Crystals of space group Imma that contain platinum: transverse speed of sound, longitudinal speed of sound and Poisson's ratio

The table below lists the transverse speed of sound, longitudinal speed of sound and Poisson's ratio of 8 crystals of space group Imma that contain platinum, all calculated with PET-OMat-S in UPET 0.3.1.

```
crystal,transverse speed of sound (km/s),longitudinal speed of sound (km/s),Poisson's ratio
AlPtPb,1.3,3.1,0.397
PtSnSe4,1.9,3.2,0.218
SrPdPt,1.9,3.7,0.320
Li2PtP2O7,2.5,4.1,0.196
AlCuPt,2.2,4.6,0.347
Co2PtO4,2.4,5.0,0.342
MgMnPtO4,2.6,5.3,0.348
MnFeNi5Pt,3.0,5.4,0.279
```

At the top end of the transverse speed of sound range sits MnFeNi5Pt with 3.0 km/s, and at the bottom end sits AlPtPb with 1.3 km/s. On the whole, transverse speed of sound and longitudinal speed of sound go together here: where the transverse speed of sound is higher, the longitudinal speed of sound is usually higher too. Exceptions exist. For Li2PtP2O7, the transverse speed of sound is 2.5 km/s and the longitudinal speed of sound 4.1 km/s, for AlCuPt they are 2.2 km/s and 4.6 km/s, so the transverse speed of sound of Li2PtP2O7 is higher while its longitudinal speed of sound is lower.